Calculated density of states near the Fermi level, volume per atom and formation energy for crystals of space group C2/m that contain tungsten

This entry collects density of states near the Fermi level, volume per atom and formation energy of 12 crystals of space group C2/m that contain tungsten. We calculated everything with PBEsol, using the unnamed plane-wave code. The mean atomic mass is not a calculated result. It follows directly from the formula.

```
crystal    DOS within 0.2 eV of the Fermi level (states/eV per atom)  volume per atom (Å³)  formation energy (eV/atom)  mean atomic mass (u)
ZrW3N4                                                           0.5                  10.5                      -0.490                  87.3
VW2Si6                                                           0.3                  13.1                      -0.486                  65.2
WP2                                                              0.3                  14.4                      -0.485                  81.9
TaV2WC4                                                          0.4                   9.7                      -0.394                  64.3
TaAl6W                                                           0.4                  15.2                      -0.216                  65.8
Zr2Cr2ReW                                                        0.6                  16.1                      -0.169                 109.4
TaW7                                                             0.4                  15.9                      -0.057                 183.5
Ta2MnCrW2                                                        1.2                  15.1                      -0.021                 139.4
WMo2                                                             0.5                  15.5                      -0.007                 125.2
ReW7                                                             0.6                  15.6                       0.023                 184.1
Cr5W2                                                            0.7                  12.6                       0.101                  89.7
HfTa2CrW2                                                        0.5                  16.8                       0.103                 160.0
```

Roughly speaking, mean atomic mass follows volume per atom: a larger volume per atom mostly goes with a higher mean atomic mass. Not every pair follows it. For TaAl6W the volume per atom is 15.2 Å³ and for Cr5W2 it is 12.6 Å³, but the mean atomic mass of TaAl6W (65.8 u) is lower than that of Cr5W2 (89.7 u). The volume per atom runs from 9.7 Å³ for TaV2WC4 up to 16.8 Å³ for HfTa2CrW2.